Each row of the table is one of 11 point defects in crystals that contain gallium, with its outward shift of the neighbours and maximum shift of a host atom as obtained from PBE calculations in VASP 6.6.1.

```
crystal      crystal structure                                                                          defect  mean outward shift of neighbours (Å)  max. shift of a host atom (Å)
GaAlSb2                     Cm  Ga-on-Al antisite, −1.5% biaxial strain in the (11-20) plane, cell of 32 atoms                                   0.0                          0.009
Al2GaBN4                  Fmm2                               Ga-on-Al antisite (site 1 of 2), cell of 32 atoms                                   0.1                          0.059
AlGa6InN8                   Cm                               Al-on-Ga antisite (site 6 of 6), cell of 32 atoms                                  -0.1                          0.060
GaAlN2                    P3m1                               Al-on-Ga antisite (site 1 of 2), cell of 32 atoms                                   0.0                          0.062
Ga2In4As3P3                 Cm                      As-on-Ga antisite (next to 1 As and 3 P), cell of 24 atoms                                   0.1                          0.159
Ga5P4N                     R3m                                       P vacancy (site 3 of 4), cell of 29 atoms                                  -0.1                          0.222
AlGa3InSb5                Imm2                                      Ga vacancy (site 1 of 3), cell of 29 atoms                                  -0.3                          0.412
AlGa2Sb2As                  Cm                                      As vacancy (site 2 of 2), cell of 35 atoms                                  -0.1                          0.630
AlGa3In2Sb6               P3m1                                      Ga vacancy (site 2 of 3), cell of 35 atoms                                  -0.3                          0.719
Ga3In2Sb5                  R3m                                      Ga vacancy (site 2 of 3), cell of 29 atoms                                  -0.3                          0.773
Al3Ga2Sb5                   Cm                                      Sb vacancy (site 4 of 5), cell of 29 atoms                                  -0.3                          0.873
```

The outward shift of the neighbours mostly runs against the maximum shift of a host atom, so that a larger maximum shift of a host atom tends to come with a smaller outward shift of the neighbours. This does not hold for the As-on-Ga antisite in Ga2In4As3P3 and the Ga-on-Al antisite in GaAlSb2. Although the As-on-Ga antisite in Ga2In4As3P3 has the larger maximum shift of a host atom of the two (0.159 Å against 0.009 Å), its outward shift of the neighbours is larger, at 0.1 Å against 0.0 Å. Taken together, the 6 crystals in the table that contain antimony have a mean maximum shift of a host atom of 0.569 Å. For the other crystals, the mean is 0.112 Å.